## A table of ionisation energy, band gap, energy above the bulk and electron affinity for sheets that contain arsenic

For each of 11 sheets that contain arsenic, the table shows the ionisation energy, band gap, energy above the bulk and electron affinity. These are calculated values (r2SCAN+D3(BJ), VASP 6.6.1).

```
crystal            form  ionisation energy (eV)  band gap (eV)  energy above the bulk (J/m²)  electron affinity (eV)
AsPO4      single layer                   9.131            5.0                         0.924                   4.152
SbAsO4     single layer                   6.981            4.3                         0.456                   2.703
As2Te3     single layer                   4.816            0.7                         0.414                   4.136
As2Se3         2 layers                   5.229            0.8                         0.412                   4.402
GeAs       single layer                   5.484            1.8                         0.359                   3.680
As2S3          2 layers                   6.114            2.4                         0.326                   3.743
GeAsSe     single layer                   5.923            2.3                         0.299                   3.673
B2AsN          2 layers                   5.505            1.8                         0.289                   3.676
TiZnAs2S8  single layer                   6.205            0.7                         0.282                   5.510
SbAsI6     single layer                   6.228            2.3                         0.195                   3.943
As2O3      single layer                   6.290            4.5                         0.193                   1.815
```

SbAsI6 and As2O3 have nearly the same ionisation energy (6.228 eV and 6.290 eV) but clearly different band gap (2.3 eV and 4.5 eV). The band gap mostly goes up with the ionisation energy. Compare TiZnAs2S8 and GeAs. The ionisation energy is 6.205 eV for TiZnAs2S8 and 5.484 eV for GeAs, so TiZnAs2S8 has the higher ionisation energy. Still, its band gap of 0.7 eV is smaller than the 1.8 eV of GeAs. In the table, 3 crystals contain oxygen. Their mean band gap is 4.6 eV, compared with 1.6 eV for the rest.